## Calculated mean nearest-neighbour distance, bulk modulus and elastic constant C11 of crystals with the cubic perovskite structure that contain oxygen

The table below lists the mean nearest-neighbour distance, bulk modulus and elastic constant C11 of 9 crystals with the cubic perovskite structure that contain oxygen. All values were calculated with PET-OMAD-S in UPET 0.3.1.

| crystal | mean nearest-neighbour distance (Å) | bulk modulus (GPa) | C11 (GPa) |
|---|---|---|---|
| PbTiO3 | 2.1223 | 176.0 | 295 |
| CaWO3 | 2.1309 | 207.6 | 393 |
| SrWO3 | 2.1502 | 205.6 | 377 |
| CaNbO3 | 2.1569 | 190.7 | 388 |
| GeSnO3 | 2.1705 | 167.5 | 307 |
| NbPbO3 | 2.1898 | 176.8 | 334 |
| ZrSnO3 | 2.2336 | 163.8 | 319 |
| PbZrO3 | 2.2413 | 159.4 | 313 |
| BaPbO3 | 2.3258 | 108.3 | 219 |

In general, the bulk modulus tends to be lower where the mean nearest-neighbour distance is larger. This is a tendency, not a strict rule. An exception to this tendency is formed by SrWO3 and PbTiO3. The mean nearest-neighbour distance of SrWO3 is larger (2.1502 Å against 2.1223 Å), yet its bulk modulus (205.6 GPa) is higher than that of PbTiO3 (176.0 GPa). The smallest mean nearest-neighbour distance in this set, 2.1223 Å, belongs to PbTiO3, and the largest mean nearest-neighbour distance, 2.3258 Å, belongs to BaPbO3.